Listed below are 13 crystals of space group P3m1 together with their mean nearest-neighbour distances. These quantities were computed with r2SCAN, and the calculations were run in GPAW. The mean atomic mass follows from the formula of each compound and is included for reference, not as a calculated result.

| crystal | mean atomic mass (u) | mean nearest-neighbour distance (Å) |
|---|---|---|
| Si7Ge | 33.7 | 2.36 |
| B6Sb2P3N | 34.6 | 1.93 |
| Al3As2P | 43.6 | 2.41 |
| SiGe2C | 46.3 | 2.14 |
| ScInN2 | 46.9 | 2.12 |
| MgCd3Cu2O6 | 48.7 | 2.05 |
| CuInS2 | 60.6 | 2.35 |
| TaNb3SiC3 | 65.5 | 2.27 |
| Ga2SbN | 68.8 | 2.28 |
| Ga4In2SbAs5 | 83.7 | 2.52 |
| GaIn2As3 | 87.4 | 2.55 |
| In6SbAs5 | 98.8 | 2.65 |
| Hg2TeSe | 151.9 | 2.73 |

A larger mean nearest-neighbour distance is, for the most part, accompanied by a higher mean atomic mass. One deviation concerns Si7Ge and MgCd3Cu2O6. The mean nearest-neighbour distance is larger for Si7Ge, at 2.36 Å against 2.05 Å, but the mean atomic mass of Si7Ge, 33.7 u, is lower than that of MgCd3Cu2O6, 48.7 u. A further exception is found for Al3As2P and TaNb3SiC3: Al3As2P has the larger mean nearest-neighbour distance of the two (2.41 Å against 2.27 Å), yet its mean atomic mass of 43.6 u is lower than that of TaNb3SiC3 (65.5 u).